Films that contain tellurium: minimum direct gap, ionisation energy and electron affinity

We calculated the minimum direct gap, ionisation energy and electron affinity for 19 films that contain tellurium, using PW91 in GPAW 26.7.0, and collected the results in the table that follows. The crystal structures were relaxed beforehand with PBE, and these calculations start from those structures.

```
crystal              crystal structure                     film  minimum direct gap (eV)  ionisation energy (eV)  electron affinity (eV)
PdPtTe2(11-20)                     R3m                    4.0 Å                     0.36                     5.2                     5.0
Sc2GeTe2Se2(100)                  Imm2                    8.5 Å                     0.65                     4.7                     4.1
GeSn2Te2Se(010)                 P2_1/m                    8.7 Å                     0.75                     4.5                     3.8
PbTe(110)                    rock salt                   18.6 Å                     0.85                     4.8                     4.0
Ge2SnTe2Se(11-20)                 P3m1                    8.4 Å                     0.87                     4.8                     4.1
Pb3TeSe2(100)                     Immm                    8.9 Å                     0.87                     4.5                     3.6
Ge2SnTe2S(010)                      Cm                    8.4 Å                     1.00                     4.8                     4.0
CdTe(10-10)                   wurtzite                   16.1 Å                     1.09                     5.4                     4.3
ZnCd3Te2Se2(010)                    Cm                   11.1 Å                     1.28                     5.5                     4.2
K6Au6Ge3Te4Se8(010)                  –  10 Å, Te at the surface                     1.33                     5.0                     3.7
SnPbTeS(11-20)                     R3m                    4.4 Å                     1.43                     4.8                     3.5
ZnTe(10-10)                   wurtzite                   15.1 Å                     1.43                     5.3                     3.8
ZnCd2Te3(11-20)                   P3m1                    9.2 Å                     1.44                     5.4                     3.9
Zn2TeSe(11-20)                     R3m                    8.4 Å                     1.65                     5.5                     3.9
Sb4Te3S3(010)                     C2/m                    4.1 Å                     1.70                     5.0                     3.4
MgZnCd2Te4(010)                     Cm                    6.9 Å                     1.74                     5.4                     3.7
MgZnTe2(11-20)                    P3m1                   13.4 Å                     1.90                     5.6                     3.7
Mg2TeS(010)                         Cm                    8.7 Å                     2.35                     5.8                     3.5
MgTe(10-10)                   wurtzite                    8.0 Å                     2.49                     5.9                     3.4
```

MgTe(10-10) comes out with the largest minimum direct gap in the table, 2.49 eV, while PdPtTe2(11-20) has the smallest, 0.36 eV. The minimum direct gap and the ionisation energy go the same way on the whole, in that the larger the one, the higher the other, as a rule rather than without fail. The tendency does not hold for every pair. Sb4Te3S3(010) has the larger minimum direct gap (1.70 eV against 1.28 eV for ZnCd3Te2Se2(010)), yet its ionisation energy of 5.0 eV is lower than that of ZnCd3Te2Se2(010), at 5.5 eV. If you split the table, the 4 crystals that contain magnesium come to a mean minimum direct gap of 2.12 eV, and the rest to 1.11 eV.